Calculated maximum atomic spin moment, maximum gap near the Fermi level and change in volume per atom of titanium-doped crystals

The table lists maximum atomic spin moment, maximum gap near the Fermi level and change in volume per atom for 10 titanium-doped crystals. All values were calculated with PBEsol in VASP.

| crystal | crystal structure | defect | max. spin moment of an atom (μB) | max. gap near the Fermi level (eV) | change in volume (%) |
|---|---|---|---|---|---|
| YScF6 | Fm-3m | Ti-doped, cell of 32 atoms | 0.86 | 5.234 | -8.73 |
| MgScSe2I | I-4m2 | Ti-doped, cell of 25 atoms | 0.75 | 1.418 | -1.04 |
| ScAl2InO6 | R3 | Ti-doped, cell of 40 atoms | 0.76 | 3.570 | -0.61 |
| Li2TaSbO6 | R3 | Ti-doped, cell of 40 atoms | 0.14 | 2.957 | -0.48 |
| Sc2AlInO6 | R3 | Ti-doped, cell of 40 atoms | 0.74 | 3.698 | -0.46 |
| ScAlO3 | R3c | Ti-doped, cell of 40 atoms | 0.83 | 3.781 | -0.23 |
| AgGaS2 | I-42d | Ti-doped, cell of 32 atoms | 0.69 | 1.137 | 0.45 |
| Al3Ga3As4P2 | P3m1 | Ti-doped, cell of 36 atoms | 0.69 | 0.274 | 0.54 |
| VOF | R-3m | Ti-doped, cell of 24 atoms | 1.96 | 0.528 | 0.59 |
| Al2Ga4As5P | P3m1 | Ti-doped, cell of 36 atoms | 0.71 | 0.455 | 0.63 |

A tendency is seen: as the change in volume per atom rises, the maximum gap near the Fermi level mostly falls. Compare Ti-doped ScAlO3 (change in volume per atom -0.23 %, maximum gap near the Fermi level 3.781 eV) with Ti-doped MgScSe2I (change in volume per atom -1.04 %, maximum gap near the Fermi level 1.418 eV). Ti-doped ScAlO3 has the larger change in volume per atom, yet the larger maximum gap near the Fermi level.